**Computed volume per atom, density and elastic constant C11 of crystals that contain niobium**

Below are volume per atom, density and elastic constant C11 for 8 crystals that contain niobium. Every value comes from PET-OMat-S calculations done in UPET.

```
crystal              volume per atom (Å³)  density (g/cm³)  C11 (GPa)
TaNbTe8 (P422)                       30.0              7.2      39.19
Nb2Al3Ni (P6_3/mmc)                  15.0              6.0     292.99
NbCo (CsCl type)                     14.8              8.5     218.53
HfNbW2C3 (R3m)                       12.4             12.9     462.50
Hf2NbMoC4 (R3m)                      11.7             10.6     484.39
TaNb4N5 (R-3m)                       11.0              9.4     372.71
TiTaNbC3 (P3m1)                      11.0              9.0     510.86
Nb3CrN4 (R-3m)                       10.4              7.7     432.98
```

Set side by side, elastic constant C11 and volume per atom mostly run against each other, a higher elastic constant C11 going with a smaller volume per atom. An exception is HfNbW2C3 against TaNb4N5. Its elastic constant C11 is higher (462.50 GPa against 372.71 GPa), yet its volume per atom is larger (12.4 Å³ against 11.0 Å³). One more exception: Hf2NbMoC4 has a higher elastic constant C11 than Nb3CrN4 (484.39 GPa against 432.98 GPa), and yet its volume per atom of 11.7 Å³ is larger than Nb3CrN4's 10.4 Å³.